## Calculated change in volume per atom and distance to the site's neighbours of point defects in crystals that contain osmium

Calculations with PET-OMat-S in UPET gave the change in volume per atom and distance to the site's neighbours of 11 point defects in crystals that contain osmium, which are collected in the table below.

| crystal | crystal structure | defect | change in volume (%) | mean distance to neighbours (Å) |
|---|---|---|---|---|
| ThOs2B2 | Fddd | 25% Ir | 0.027 | 2.16 |
| OsB2 | Pmmn | Mo-doped, cell of 24 atoms | -0.143 | 2.25 |
| Mg2OsH6 | Fm-3m | Sc-doped, cell of 72 atoms | 0.219 | 2.33 |
| OsSi | R3 | 6.25% Ir, +1% biaxial strain in the (111) plane | 0.147 | 2.43 |
| Ti2MnOs | Heusler | Co-doped, cell of 32 atoms | -0.234 | 2.65 |
| TiOs | CsCl type | Pt-doped, cell of 32 atoms | 0.332 | 2.72 |
| Os | hcp | 4.17% Ag, +1.5% biaxial strain in the (0001) plane | 0.449 | 2.78 |
| Ba2LiOsO6 | Fm-3m | 12.5% Sr | -1.123 | 2.85 |
| HfOs | R-3m | Zr-doped, +2% biaxial strain in the (111) plane, cell of 32 atoms | 0.076 | 2.85 |
| Al13Os4 | C2/m | 3.85% Sn | 1.395 | 2.93 |
| ZrOs2 | P6_3/mmc | Hf-doped, cell of 36 atoms | -0.100 | 3.10 |

No clear relation between the distance to the site's neighbours and the change in volume per atom was apparent in this table. The change in volume per atom ranged from -1.123 % for Ba2LiOsO6 with 12.5% Sr to 1.395 % for Al13Os4 with 3.85% Sn.